On the Poisson's ratio and maximum zone-centre phonon frequency without LO shift of crystals that contain iron

The Poisson's ratio and maximum zone-centre phonon frequency without LO shift of 9 crystals that contain iron were calculated with MACE-MPA-0 by means of MACE. The values are reported in the table below.

| crystal | structure | Poisson's ratio | max. phonon at Γ, no LO shift (cm⁻¹) |
|---|---|---|---|
| Fe3Co2Ni | P-3m1 | 0.321 | 232.70 |
| FeCo7 | Cmm2 | 0.317 | 232.56 |
| FeCoNiPt | Pmmm | 0.304 | 227.38 |
| Fe3CoNiPd | Amm2 | 0.324 | 221.18 |
| Fe3CoNi5Pd3 | Pmm2 | 0.295 | 244.28 |
| FeNi2Pt | C2/m | 0.324 | 230.50 |
| Fe6Ge2C | P-62m | 0.316 | 465.57 |
| FeCoPt | P3m1 | 0.324 | 229.37 |
| Mg2Fe3Co3C2 | P-4m2 | 0.287 | 546.65 |

Crystals with a higher maximum zone-centre phonon frequency without LO shift tend to have a lower Poisson's ratio. The tendency does not hold for Fe3Co2Ni and FeCoNiPt. Here Fe3Co2Ni has the higher maximum zone-centre phonon frequency without LO shift (232.70 cm⁻¹, against 227.38 cm⁻¹ for FeCoNiPt), but its Poisson's ratio, 0.321, is higher than the 0.304 found for FeCoNiPt. A mean maximum zone-centre phonon frequency without LO shift of 231.21 cm⁻¹ is obtained for the 5 crystals that contain nickel, as compared with 368.54 cm⁻¹ for the others.